## Table of band gap and mean nearest-neighbour distance for crystals that contain selenium

Here 7 crystals that contain selenium are listed with band gap and mean nearest-neighbour distance. These values were calculated in SIESTA with vdW-DF-C09. Mean atomic masses come from the chemical formula alone.

```
crystal              mean atomic mass (u)  band gap (eV)  mean nearest-neighbour distance (Å)
LiSbSeO (R3m)                          56            1.3                                 2.50
CuSe (Cmcm)                            71            0.0                                 2.37
ScGe2SbSe5 (P3m1)                      79            0.6                                 2.75
ZrHf2Se6 (C2/m)                       102            0.2                                 2.67
Sc2GeSb2Se7 (P-3m1)                    80            0.5                                 2.76
GeBiSbSe4 (I-4m2)                     103            0.0                                 2.85
ZnCdSe2 (R3m)                          84            0.7                                 2.52
```

The mean nearest-neighbour distance and the mean atomic mass tend to rise together in this table. One exception is ScGe2SbSe5. Its mean nearest-neighbour distance of 2.75 Å exceeds the 2.52 Å of ZnCdSe2. Its mean atomic mass, 79 u, is nevertheless lower than the 84 u of ZnCdSe2. The mean nearest-neighbour distance ranges from 2.37 Å for CuSe to 2.85 Å for GeBiSbSe4.